The following table gives calculated values for 12 crystals that contain indium. The mean nearest-neighbour distance, density, Debye temperature and formation energy were computed with SevenNet-l3i5+D3(BJ), and all runs were performed with SevenNet.

```
crystal      structure  mean nearest-neighbour distance (Å)  density (g/cm³)  elastic Debye temperature (K)  formation energy (eV/atom)
InCdAgSe3           Cc                                2.602            5.628                          156.1                       −0.42
Al2GaIn3Sb6         Cm                                2.702            5.220                          174.0                       −0.05
Al3InSbAs3          Cm                                2.512            4.358                          268.3                       −0.27
Al3In5As4P4         Cm                                2.475            4.522                          293.7                       −0.29
GaIn4P5            I-4                                2.460            4.660                          313.6                       −0.22
YInO3              R32                                2.189            6.023                          422.6                       −2.59
NbInGe2O8        I-4m2                                1.820            5.675                          512.9                       −1.86
AlGa2InO6        P-3m1                                1.970            5.792                          520.4                       −2.05
AlGaIn2O6        P-3m1                                1.973            6.135                          524.8                       −2.07
AlGaIn2O6        P-6m2                                1.972            6.138                          525.0                       −2.07
Be2InN2Cl        P-6m2                                1.947            4.997                          583.8                       −0.50
ScAl2InO6           R3                                1.928            5.102                          665.0                       −2.82
```

Where the Debye temperature is higher, the mean nearest-neighbour distance is usually smaller. AlGaIn2O6 (P-6m2) and NbInGe2O8 form an exception: the higher Debye temperature belongs to AlGaIn2O6 (P-6m2) (525.0 K, compared with 512.9 K), whereas its mean nearest-neighbour distance (1.972 Å) is larger than that of NbInGe2O8 (1.820 Å). Averaged over the 6 crystals that contain oxygen, the Debye temperature is 528.5 K. For the remaining crystals the mean is 298.2 K.

The present calculations do not address whether all of these crystals can be made. Certain of them exist only on paper.